Calculations with mBJ in VASP 6.6.1 gave the minimum direct gaps shown here. The table contains 18 crystals that contain calcium. The structures used here come from an earlier relaxation with PBE. The column with the mean atomic mass comes from the formula alone.

```
crystal    structure  minimum direct gap (eV)  mean atomic mass (u)
Ca3PbF8         Cmmm                      6.6                  40.0
CaYAlO4         I4mm                      5.5                  31.4
CaYGaO4         I4mm                      5.5                  37.5
CaSnF4          P2_1                      5.1                  39.1
SrCaZr2O6     P4/mmm                      4.7                  40.6
CaTiO3           R-3                      4.6                  27.2
SrCaZr2O6       Pmm2                      4.5                  40.6
Ca3WO6        P2_1/c                      4.3                  40.0
Ca2TiSnO6       Pmm2                      4.1                  34.3
SrCaSn2O6     P4/mmm                      3.9                  46.1
KCa4AsO3       P-6m2                      3.4                  35.8
CaC2          I4/mmm                      3.4                  21.4
CaZn3O4         Amm2                      3.2                  37.5
CaTi2PbO6       Amm2                      3.2                  43.9
Ca2TaBiO6       Pmm2                      3.1                  56.6
Ca2ZrTiO6     P4/mmm                      3.0                  31.5
SrCaTi2O6     P4/mmm                      3.0                  31.9
Ca2ScNbO6     P4/mmm                      2.3                  31.4
```

These data show no clear dependence of the minimum direct gap on the mean atomic mass. CaYAlO4 and SrCaTi2O6 have nearly the same mean atomic mass, at 31.4 u and 31.9 u. Their values of the minimum direct gap differ clearly, at 5.5 eV and 3.0 eV.

The calculations cover crystals that may never have been made. Some of them exist only on paper.